### Formation energy and volume per atom across crystals that contain platinum

For 12 crystals that contain platinum, I give the formation energy and volume per atom below. These are calculated values, obtained with PBE as implemented in VASP 6.6.1.

```json
[
  {"crystal": "Ca2Pt3O8 (R-3m)", "formation energy (eV/atom)": -1.407, "volume per atom (Å³)": 13.62},
  {"crystal": "Al3CuPd3Pt (P4mm)", "formation energy (eV/atom)": -0.746, "volume per atom (Å³)": 14.34},
  {"crystal": "SrPdPt (P-4m2)", "formation energy (eV/atom)": -0.738, "volume per atom (Å³)": 20.57},
  {"crystal": "CoPt2IrSi4 (Pm)", "formation energy (eV/atom)": -0.665, "volume per atom (Å³)": 14.23},
  {"crystal": "Pd2Pt2Si3Ge (Pm)", "formation energy (eV/atom)": -0.559, "volume per atom (Å³)": 15.62},
  {"crystal": "Al4CuPtIr2 (Pm)", "formation energy (eV/atom)": -0.524, "volume per atom (Å³)": 14.39},
  {"crystal": "Pt4SiGe3 (I4mm)", "formation energy (eV/atom)": -0.429, "volume per atom (Å³)": 16.05},
  {"crystal": "GaPt12GeSn2 (I4/mmm)", "formation energy (eV/atom)": -0.359, "volume per atom (Å³)": 16.09},
  {"crystal": "Ni3PtGe4 (P2_1/m)", "formation energy (eV/atom)": -0.346, "volume per atom (Å³)": 14.56},
  {"crystal": "In2Pt8As (P4/mmm)", "formation energy (eV/atom)": -0.343, "volume per atom (Å³)": 16.75},
  {"crystal": "Pt2PbTeS2 (P-4m2)", "formation energy (eV/atom)": -0.262, "volume per atom (Å³)": 25.11},
  {"crystal": "Tl2Pt (I4/mcm)", "formation energy (eV/atom)": -0.055, "volume per atom (Å³)": 23.41}
]
```

The formation energy and the volume per atom tend to rise together in this table. Ni3PtGe4 and SrPdPt do not fit the tendency. With −0.346 eV/atom against −0.738 eV/atom, Ni3PtGe4 has the higher formation energy, while its volume per atom of 14.56 Å³ is smaller than the 20.57 Å³ of SrPdPt. I find the highest formation energy for Tl2Pt (−0.055 eV/atom) and the lowest for Ca2Pt3O8 (−1.407 eV/atom). With formation energies of −0.746 eV/atom and −0.738 eV/atom, Al3CuPd3Pt and SrPdPt are almost alike. Their volumes per atom, 14.34 Å³ and 20.57 Å³, are not.